Results for crystals that contain germanium: elastic constant C12 and transverse speed of sound

I've put the elastic constant C12 and transverse speed of sound of 6 crystals that contain germanium into the table below. The figures come from PW91 calculations run in SIESTA. Just to be clear, the mean atomic masses are not computed results but are simply derived from the formulae.

| crystal | C12 (GPa) | mean atomic mass (u) | transverse speed of sound (km/s) |
|---|---|---|---|
| Si3Ge5 (P-43m) | 45 | 55.9 | 3.6 |
| Ca3GeP (Pm-3m) | 11 | 44.8 | 3.0 |
| Ca3GeN (Pm-3m) | 35 | 41.4 | 3.6 |
| Ti2Pt2SiGe (P-4m2) | 99 | 97.8 | 2.6 |
| Ca3GeAs (Pm-3m) | 10 | 53.6 | 2.7 |
| LuIn2Ge (P4/mmm) | 46 | 119.3 | 1.6 |

Ti2Pt2SiGe has the highest elastic constant C12 in the table, at 99 GPa, and Ca3GeAs the lowest, at 10 GPa. In most cases a higher mean atomic mass goes with a higher elastic constant C12, although there are exceptions. Ca3GeAs has a higher mean atomic mass than Ca3GeN (53.6 u against 41.4 u), but its elastic constant C12, 10 GPa, is lower than that of Ca3GeN, 35 GPa. If you take the 3 crystals that contain calcium, their mean elastic constant C12 comes to 19 GPa, against 63 GPa for the remainder. Down the group, the elastic constant C12 drops step by step: Ca3GeN 35 GPa, Ca3GeP 11 GPa, Ca3GeAs 10 GPa.